# Computed volume per atom, density and band gap of crystals that contain potassium

Below are the volume per atom, density and band gap of 15 crystals that contain potassium. These were computed, not measured. We used PBEsol as run in SIESTA. We did not calculate the mean atomic mass. We read it off the chemical formula. The band gaps here came from PBEsol. Such gaps are usually smaller than measured ones.

```
crystal            structure  mean atomic mass (u)  volume per atom (Å³)  density (g/cm³)  band gap (eV)
K2MgF4                I4/mmm                    25                 14.69             2.88            6.6
KCl                CsCl type                    37                 25.99             2.38            5.1
K2Na3Cl5              I4/mmm                    32                 25.87             2.08            4.9
KLiNb2O6                  R3                    33                 12.35             4.41            2.5
K2S             antifluorite                    37                 33.06             1.85            2.4
KSrH3       cubic perovskite                    26                 19.15             2.25            1.6
K2S3                  Cmc2_1                    35                 26.20             2.21            1.2
CsKAgBiBr6             F-43m                    97                 35.04             4.59            1.1
KBa4Sb3O              I4/mcm                   108                 35.30             5.07            1.0
KLi4Ag3S4              P-43m                    43                 18.91             3.80            1.0
K2CuSbCl6              Fm-3m                    48                 26.71             2.96            0.7
K4Sb3                   Cmcm                    75                 39.18             3.16            0.0
K2InAs              P6_3/mmc                    67                 31.82             3.50            0.0
K4SnP2                  R-3m                    48                 35.50             2.25            0.0
KZn2Ga                 F-43m                    60                 20.32             4.89            0.0
```

We saw a tendency in the table. Where the volume per atom was larger, the mean atomic mass was mostly higher too. K2S went against this. Its volume per atom was larger than that of KZn2Ga (33.06 Å³ against 20.32 Å³). Yet its mean atomic mass was lower: 37 u against 60 u. Compare KBa4Sb3O with K4SnP2. Their volume per atom values were close, 35.30 Å³ and 35.50 Å³. Their mean atomic mass values, 108 u and 48 u, were clearly apart. The 3 crystals that contain antimony had a mean volume per atom of 33.73 Å³. The others averaged 24.91 Å³.